## Density of states near the Fermi level, volume per atom and density of crystals that contain lithium

This report covers 8 crystals that contain lithium. Their density of states near the Fermi level, volume per atom and density were obtained from r2SCAN calculations carried out with the unnamed plane-wave code. We list the mean atomic mass as well, but it is fixed by the formula and not computed in these runs.

```
crystal	DOS within 0.2 eV of the Fermi level (states/eV per atom)	volume per atom (Å³)	density (g/cm³)	mean atomic mass (u)
Li2AsCl (P-6m2)	0.094	18.866	2.7	31
LiSi2 (I4/mcm)	0.317	14.010	2.5	21
Li2AuBi (F-43m)	0.109	19.152	9.1	105
Li5Sn2 (R-3m)	0.156	18.045	3.6	39
Li3In2 (R-3m)	0.201	18.946	4.4	50
LiAu (CsCl type)	0.220	14.846	11.4	102
LiIn2TlC2 (P-6m2)	0.246	18.348	7.0	77
LiY6In (P-6m2)	1.233	29.469	4.6	82
```

We looked for a trend between the density of states near the Fermi level and the volume per atom here and found none worth stating. LiY6In has the highest density of states near the Fermi level in the table, at 1.233 states/eV per atom, and Li2AsCl has the lowest density of states near the Fermi level, at 0.094 states/eV per atom.